# Crystals that contain zinc: volume per atom and density

For 11 crystals that contain zinc we calculated the volume per atom and density with PBE, using Quantum ESPRESSO, and the results are collected in the following table. Unlike the other columns, the mean atomic mass is not calculated here but taken from the formula.

| crystal | volume per atom (Å³) | mean atomic mass (u) | density (g/cm³) |
|---|---|---|---|
| Zn2PbAsP (P4mm) | 24.010 | 88.77 | 6.14 |
| LaZn2Al2 (P-3m1) | 22.766 | 64.73 | 4.72 |
| Zn2Ga2Au (Ccc2) | 18.142 | 93.44 | 8.55 |
| ZnCdBrN (R3m) | 17.741 | 67.93 | 6.36 |
| ZnAu3 (P-6m2) | 17.181 | 164.07 | 15.86 |
| Zn2SO (P-4m2) | 15.832 | 44.70 | 4.69 |
| LiZn (Fd-3m) | 14.648 | 36.16 | 4.10 |
| ZnCu3 (P-6m2) | 12.422 | 64.00 | 8.56 |
| MgZnO2 (P3m1) | 12.247 | 30.42 | 4.12 |
| Zn2SiGeN4 (Pc) | 11.123 | 35.94 | 5.36 |
| Mg3Zn2O5 (I4/mmm) | 9.849 | 28.37 | 4.78 |

The density spans from 4.10 g/cm³ for LiZn to 15.86 g/cm³ for ZnAu3. On the whole, the density goes up with the mean atomic mass: where the mean atomic mass is higher, the density tends to be higher too. The tendency does not hold everywhere. Compare Zn2PbAsP and ZnCu3: the mean atomic mass is 88.77 u for Zn2PbAsP and 64.00 u for ZnCu3, while the density is 6.14 g/cm³ for Zn2PbAsP and 8.56 g/cm³ for ZnCu3, so the density of Zn2PbAsP is lower. Because density equals the mean atomic mass over the volume per atom, a crystal with heavier atoms can still be the less dense one if those atoms take up enough room. This is what happens for Zn2PbAsP, with a volume per atom of 24.010 Å³ against 12.422 Å³ for ZnCu3.